Table of maximum zone-centre phonon frequency without LO shift and product of resistivity and mean free path, crystals of space group F-43m that contain molybdenum

Calculations with r2SCAN in the unnamed plane-wave code gave maximum zone-centre phonon frequency without LO shift and product of resistivity and mean free path for 8 crystals of space group F-43m that contain molybdenum. The results are listed below.

```
crystal   max. phonon at Γ, no LO shift (cm⁻¹)  resistivity × mean free path (×10⁻¹⁶ Ω m²)
TiNbRhMo                                   241                                       15.11
TaRuWMo                                    241                                       10.11
TaAlWMo                                    323                                        7.06
TiAlWMo                                    341                                       11.30
TiNbRuMo                                   265                                        7.45
AlCuWMo                                    298                                       10.08
TiNiWMo                                    258                                        7.03
NbNiWMo                                    233                                        7.85
```

The maximum zone-centre phonon frequency without LO shift is highest for TiAlWMo (341 cm⁻¹) and lowest for NbNiWMo (233 cm⁻¹). Here the product of resistivity and mean free path says little about the maximum zone-centre phonon frequency without LO shift. No clear trend is seen. The product of resistivity and mean free path is almost equal for TaRuWMo (10.11 ×10⁻¹⁶ Ω m²) and AlCuWMo (10.08 ×10⁻¹⁶ Ω m²). The maximum zone-centre phonon frequency without LO shift is not: 241 cm⁻¹ for TaRuWMo, 298 cm⁻¹ for AlCuWMo. Limitation: the calculations do not establish that each crystal can be made. Some are purely hypothetical.